## Electron affinity, minimum direct gap and ionisation energy in films that contain magnesium

Here we compare electron affinity, minimum direct gap and ionisation energy for 7 films that contain magnesium. The values come from calculations with HSEsol, run in VASP. The structures were relaxed beforehand with HSE06, a different method.

\begin{tabular}{lrrrrr}
\hline
crystal & crystal structure & film & electron affinity (eV) & minimum direct gap (eV) & ionisation energy (eV) \\
\hline
MgS(11-20) & wurtzite & 10.1 Å & 2.7 & 4.4 & 7.16 \\
MgSnPbSe3(11-20) & P3m1 & 6.2 Å & 4.0 & 1.0 & 4.92 \\
Sr2MgSb2(110) & Cmc2\_1 & 9.2 Å & 2.2 & 1.2 & 3.37 \\
Mg2Zn2HgSe5(100) & I-4m2 & 8.3 Å & 3.9 & 2.2 & 6.13 \\
Mg6Se5S(010) & C2/m & 5.7 Å & 4.1 & 1.0 & 5.10 \\
MgCN2(11-20) & P6\_3/mmc & 8.1 Å & 1.7 & 4.4 & 5.96 \\
Mg2ZnCdO4(11-20) & P3m1 & 8.3 Å & 3.6 & 2.8 & 6.40 \\
\hline
\end{tabular}

The largest electron affinity belongs to Mg6Se5S(010) (4.1 eV). The smallest electron affinity belongs to MgCN2(11-20) (1.7 eV). In most cases, the electron affinity is smaller when the minimum direct gap is larger. This is a tendency, not a law. One exception is Mg2ZnCdO4(11-20) compared with Sr2MgSb2(110). The minimum direct gap of Mg2ZnCdO4(11-20) is larger (2.8 eV against 1.2 eV). Its electron affinity, 3.6 eV, is still larger than the 2.2 eV of Sr2MgSb2(110). Of the crystals listed, 3 contain selenium. On average their electron affinity is 4.0 eV, against 2.6 eV for the rest.